## Minimum direct gap and density of crystals that contain germanium

In the table, 6 crystals that contain germanium are given with their minimum direct gap and density, which were obtained from r2SCAN+rVV10 calculations in VASP 6.6.1.

```
crystal       structure  minimum direct gap (eV)  density (g/cm³)
SiGe5              P3m1                    0.726              4.9
SiGe               Pmm2                    0.821              3.9
TiGe        zinc blende                    0.436              4.1
Si11Ge               C2                    0.837              2.6
ScGe2BiTe5         P3m1                    0.716              6.5
ScGeSbSe4           R3m                    0.329              5.3
```

In general, the minimum direct gap is smaller where the density is higher. An exception is found for SiGe5 and TiGe: the density of SiGe5 is higher (4.9 g/cm³ against 4.1 g/cm³), yet its minimum direct gap is larger (0.726 eV against 0.436 eV). The mean density is 3.8 g/cm³ for the 3 crystals that contain silicon and 5.3 g/cm³ for all others.